## Computed band gap, density of states near the Fermi level and volume per atom of some crystals that contain arsenic

The table below lists the band gap, density of states near the Fermi level and volume per atom of 9 crystals that contain arsenic, as calculated with revPBE+D3(BJ) in CP2K. Unlike the other columns, the mean atomic mass was not calculated but taken from the formula.

| crystal | structure | band gap (eV) | mean atomic mass (u) | DOS within 0.2 eV of the Fermi level (states/eV per atom) | volume per atom (Å³) |
|---|---|---|---|---|---|
| Cs2LiAsBr6 | P4/mmm | 0.0 | 82.71 | 0.245 | 32.3 |
| GePbAs2 | R3m | 0.0 | 107.42 | 0.163 | 29.1 |
| SiPbAs2 | R3m | 0.0 | 96.28 | 0.160 | 27.3 |
| SrAg2As2 | P4/nmm | 0.0 | 90.64 | 0.280 | 21.2 |
| InBAs2 | R3m | 0.0 | 68.87 | 0.119 | 20.4 |
| AlAs | rock salt | 0.0 | 50.95 | 0.366 | 17.4 |
| InB2AsP2 | P3m1 | 0.0 | 45.55 | 0.252 | 15.6 |
| AlB2AsN2 | Cm | 0.0 | 25.26 | 0.143 | 15.0 |
| Al2InAsN2 | P3m1 | 0.0 | 45.29 | 0.174 | 14.5 |

There is a tendency for mean atomic mass and volume per atom to go together: a higher mean atomic mass generally comes with a larger volume per atom. Compare SiPbAs2 with Cs2LiAsBr6. The mean atomic mass of SiPbAs2 is 96.28 u, that of Cs2LiAsBr6 82.71 u, and yet the volume per atom of SiPbAs2 (27.3 Å³) is smaller than that of Cs2LiAsBr6 (32.3 Å³). The 3 crystals that contain aluminium have a mean volume per atom of 15.6 Å³, the others one of 24.3 Å³.